The table below lists the change in volume per atom, distance to the site's neighbours, substitution energy and density of states near the Fermi level of 10 gallium-doped crystals that contain carbon, all calculated with PBEsol in the unnamed plane-wave code.

```
crystal	crystal structure	defect	change in volume (%)	mean distance to neighbours (Å)	substitution energy (eV)	DOS within 0.4 eV of the Fermi level (states/eV per atom)
TaC	rock salt	Ga-doped, cell of 54 atoms	-0.1	2.198	3.746	0.3
B13C2	R-3m	Ga-doped, cell of 60 atoms	2.2	2.069	2.425	0.2
Th3B2C3	P2/m	Ga-doped, cell of 32 atoms	1.7	1.919	0.925	0.4
Si6GeC5	Pmm2	Ga-doped, cell of 48 atoms	0.8	2.042	0.682	0.1
Si6GeC3	Cm	Ga-doped, cell of 30 atoms	6.2	2.298	0.643	0.2
Si2GeSnC2	I-4m2	Ga-doped, cell of 30 atoms	-0.7	2.330	0.172	0.2
SiGe6C	P3m1	Ga-doped, cell of 32 atoms	-0.3	2.375	0.129	0.1
Zr2InC	P6_3/mmc	Ga-doped, cell of 32 atoms	-0.8	3.215	0.054	0.3
Ti3AlC	Pm-3m	Ga-doped, cell of 40 atoms	-0.2	2.913	-0.243	0.7
Si4GeC3	Pm	Ga-doped, cell of 32 atoms	0.9	2.108	-0.484	0.1
```

Of all the crystals in the table, Ga-doped Zr2InC has the largest distance to the site's neighbours, 3.215 Å, and Ga-doped Th3B2C3 the smallest, 1.919 Å. If we order the crystals by change in volume per atom, the distance to the site's neighbours mostly decreases along the list, so a larger change in volume per atom tends to come with a smaller distance to the site's neighbours. Ga-doped Si6GeC3 and Ga-doped Si6GeC5 go against this tendency. Ga-doped Si6GeC3 has the larger change in volume per atom (6.2 % against 0.8 %), yet its distance to the site's neighbours is larger: 2.298 Å against 2.042 Å. A second exception appears when Ga-doped Ti3AlC is compared with Ga-doped Si2GeSnC2. Ga-doped Ti3AlC has the larger change in volume per atom (-0.2 % against -0.7 %), yet its distance to the site's neighbours of 2.913 Å is larger than the 2.330 Å found for Ga-doped Si2GeSnC2.

All defects considered here are neutral, and their energies are given for atoms exchanged with the pure elements.